The table lists the band gaps of 12 crystals that contain oxygen, calculated with G0W0@PBE in VASP 6.6.1. Prior to these calculations, the structures were relaxed with PBE. Values of the mean atomic mass were taken from the formula of each crystal rather than from the calculations.

| crystal | structure | mean atomic mass (u) | band gap (eV) |
|---|---|---|---|
| Al2O3 | R3m | 20.4 | 6.32 |
| YTaO4 | P2/c | 55.6 | 5.73 |
| LiNbO3 | R3c | 29.6 | 5.02 |
| Ba2ZrO4 | I4/mmm | 61.4 | 4.64 |
| CaTiO3 | Imma | 27.2 | 3.68 |
| LiZr2AlO6 | Pmm2 | 31.2 | 3.56 |
| Ba2ZrSnO6 | P4/mmm | 58.1 | 3.44 |
| ScNbO4 | P-4m2 | 33.6 | 3.01 |
| MgCdSn2O6 | R3 | 47.0 | 2.93 |
| HfSnO4 | P-4m2 | 60.2 | 2.89 |
| TiO2 | fluorite | 26.6 | 2.21 |
| SnO2 | Pbcn | 50.2 | 1.98 |

The values gave no indication of a clear link between the mean atomic mass and the band gap. For Ba2ZrO4 and HfSnO4, the mean atomic mass was almost equal (61.4 u against 60.2 u), whereas the band gap differed clearly (4.64 eV against 2.89 eV).